Values of volume per atom and band gap across crystals with the spinel structure

The table lists the volume per atom and band gap of 11 crystals with the spinel structure, calculated with PBE in GPAW.

```
crystal,volume per atom (Å³),band gap (eV)
Al2CdSe4,23.5,1.26
Cd2SnO4,14.3,0.15
Co2CuS4,15.3,0.00
LiCo2S4,16.0,0.00
Zn2SnO4,11.9,0.46
Ni2CuS4,15.8,0.00
Cr2HgS4,19.7,0.00
ZnRh2O4,11.5,0.81
Cr2CuS4,17.1,0.00
MgRh2O4,11.6,1.04
MgIn2Se4,26.7,0.75
```

The largest volume per atom belongs to MgIn2Se4 (26.7 Å³), the smallest to ZnRh2O4 (11.5 Å³). The band gap and the volume per atom show no clear relation in this table. For the 4 crystals that contain oxygen, the volume per atom averages 12.3 Å³, compared with 19.2 Å³ for the rest.

Band gaps calculated with PBE are usually smaller than measured values.